For 10 crystals that contain hafnium, the Fermi velocities were calculated with PBE using SIESTA 5.4.2, and the results are given below. Prior to these calculations, all structures were relaxed with PBEsol. Unlike the other columns, the mean atomic mass is determined by the composition alone and does not come from the calculations.

```
crystal     structure  mean Fermi velocity (×10⁵ m/s)  mean atomic mass (u)
HfCoSb   half-Heusler                            1.44                   120
HfAu2          I4/mmm                            2.96                   191
SrHfBr2         P-3m1                            3.17                   106
HfGeSnC          P3m1                            3.65                    95
HfTa             R-3m                            5.14                   180
HfMoN            P3m1                            5.74                    96
HfTaC2         P4/mmm                            8.19                    96
ZrHfN2           R-3m                            8.50                    74
ZrHfCN            R3m                            8.64                    74
Hf2CN            R-3m                            9.31                    96
```

- Among the listed crystals, the Fermi velocity of Hf2CN is highest and that of HfCoSb is lowest, with 9.31 ×10⁵ m/s and 1.44 ×10⁵ m/s respectively.
- For most crystals in the table, a higher mean atomic mass is accompanied by a lower Fermi velocity.
- Against this tendency, the Fermi velocity of HfTa (5.14 ×10⁵ m/s) is higher than that of SrHfBr2 (3.17 ×10⁵ m/s), even though the mean atomic mass of HfTa (180 u) is higher than that of SrHfBr2 (106 u).
- An additional exception is observed when HfMoN is compared with HfGeSnC. The mean atomic mass of HfMoN is higher (96 u against 95 u), whereas its Fermi velocity (5.74 ×10⁵ m/s) is higher than that of HfGeSnC (3.65 ×10⁵ m/s).
- The mean atomic mass of HfGeSnC is 95 u and that of HfTaC2 is 96 u, so the two are close in this respect. Their Fermi velocity, however, is 3.65 ×10⁵ m/s and 8.19 ×10⁵ m/s respectively.
- A mean Fermi velocity of 8.05 ×10⁵ m/s is obtained for the 4 crystals that contain nitrogen, compared with 4.09 ×10⁵ m/s for the others.